The maximum atomic spin moment and gap between filled and empty levels of 17 point defects in crystals that contain iodine in this table come from r2SCAN calculations in GPAW.

| crystal | crystal structure | defect | max. spin moment of an atom (μB) | gap between filled and empty levels (eV) |
|---|---|---|---|---|
| Sr2H3I | P-3m1 | I vacancy, cell of 23 atoms | 0.01 | 0.096 |
| TlPbI3 | Cmcm | I vacancy (site 2 of 2), cell of 29 atoms | 0.10 | 0.469 |
| BiSI | Pnma | Bi vacancy, cell of 23 atoms | 0.13 | 0.455 |
| BaI2 | P-62m | Ba vacancy (site 1 of 2), cell of 26 atoms | 0.15 | 0.000 |
| NaIO4 | I4_1/a | F-doped, cell of 24 atoms | 0.17 | 0.835 |
| Y3C2I | P-3m1 | Y vacancy (6-fold site), cell of 23 atoms | 0.17 | 0.000 |
| Ca2AsI | P3m1 | 25% Sn | 0.20 | 0.000 |
| CsBa2PI2 | P-6m2 | S-doped, cell of 24 atoms | 0.20 | 0.000 |
| Cu3AgI4 | P-43m | Cd-doped, cell of 32 atoms | 0.20 | 0.023 |
| NaAlI4 | Pnma | I vacancy (site 1 of 3), cell of 23 atoms | 0.22 | 1.509 |
| CdI2 | – | 25% Al, sheet | 0.29 | 0.234 |
| NaI | rock salt | 25% Te | 0.34 | 0.000 |
| Cs2IF | P4/mbm | Te-doped, cell of 32 atoms | 0.34 | 1.143 |
| KIF4 | I4/mcm | Te-doped, cell of 24 atoms | 0.40 | 1.627 |
| NaIO2F2 | Cmcm | Hg-doped, cell of 24 atoms | 0.40 | 0.493 |
| MgScSe2I | I-4m2 | Zr-doped, cell of 25 atoms | 0.52 | 0.343 |
| Cs2ZrI6 | Fm-3m | Ta-doped, cell of 36 atoms | 0.73 | 0.000 |

In this table the gap between filled and empty levels and the maximum atomic spin moment show no clear relation. Among the 3 crystals that contain fluorine, the mean gap between filled and empty levels is 1.088 eV. Among the others it is 0.283 eV.